# Computed change in volume per atom and distance to the site's neighbours for magnesium-doped crystals

This table gives calculated values, not measured ones: the change in volume per atom and distance to the site's neighbours of 16 magnesium-doped crystals, obtained with PET-OMat-S in UPET.

```
crystal	crystal structure	defect	change in volume (%)	mean distance to neighbours (Å)
AlGa2InO6	R3	Mg-doped, cell of 40 atoms	1.56	2.0942
Li2TaNbO6	R3	Mg-doped, cell of 40 atoms	-0.21	2.1100
TiFeO3	R3c	Mg-doped, cell of 40 atoms	-0.39	2.1216
ZnO	rock salt	Mg-doped, cell of 32 atoms	-0.34	2.1455
Zn5Cd3S8	P3m1	Mg-doped, cell of 48 atoms	0.56	2.4753
Co2NiS4	I4_1/amd	Mg-doped, cell of 28 atoms	3.05	2.4776
Co3S4	Fd-3m	Mg-doped, cell of 28 atoms	3.51	2.4814
Sr2AgPtAs2	P-6m2	Mg-doped, cell of 24 atoms	0.43	2.5337
Si2Sn	P3m1	Mg-doped, cell of 48 atoms	1.32	2.6304
CdAg2GeTe2Se2	C2	Mg-doped, cell of 32 atoms	0.47	2.7243
K3Au3Sb2	R-3m	Mg-doped, cell of 32 atoms	0.88	2.7915
CdPd5Se	P4/mmm	Mg-doped, cell of 28 atoms	-0.64	2.8442
Ti3TaSi4	Pmmm	Mg-doped, cell of 32 atoms	0.32	2.8558
Ti	hcp	Mg-doped, cell of 36 atoms	0.56	2.9496
GeTe	R3m	Mg-doped, cell of 32 atoms	-0.37	3.0427
Ti2InC	P6_3/mmc	Mg-doped, cell of 32 atoms	0.12	3.1055
```

Across these crystals, knowing the change in volume per atom tells little about the distance to the site's neighbours. The largest distance to the site's neighbours belongs to Mg-doped Ti2InC (3.1055 Å), the smallest to Mg-doped AlGa2InO6 (2.0942 Å).